## Crystals of space group Pmm2, calculated bulk modulus, minimum optical phonon frequency, density and shear modulus

For 6 crystals of space group Pmm2, the bulk modulus, minimum optical phonon frequency, density and shear modulus were calculated with PBE. The calculations were run in VASP, and the results are collected in the table.

| crystal | bulk modulus (GPa) | min. optical phonon at Γ (cm⁻¹) | density (g/cm³) | shear modulus (GPa) |
|---|---|---|---|---|
| AlGaIn2P4 | 68.8 | 64.36 | 3.98 | 38.7 |
| Ga4SbAsP2 | 62.6 | 60.01 | 4.72 | 41.2 |
| Zn2Cd2TeSe3 | 47.0 | 37.78 | 5.33 | 19.0 |
| KLiTa2O6 | 149.7 | 73.71 | 6.46 | 85.1 |
| TiVGe2 | 134.8 | 83.59 | 6.58 | 59.4 |
| PtIrW2 | 319.1 | 99.84 | 20.45 | 179.4 |

Among the listed crystals, the density is highest for PtIrW2, at 20.45 g/cm³, and lowest for AlGaIn2P4, at 3.98 g/cm³. In general, the density is higher where the minimum optical phonon frequency is higher. This does not hold for every pair. AlGaIn2P4 has a higher minimum optical phonon frequency than Zn2Cd2TeSe3 (64.36 cm⁻¹ against 37.78 cm⁻¹), but a lower density (3.98 g/cm³ against 5.33 g/cm³).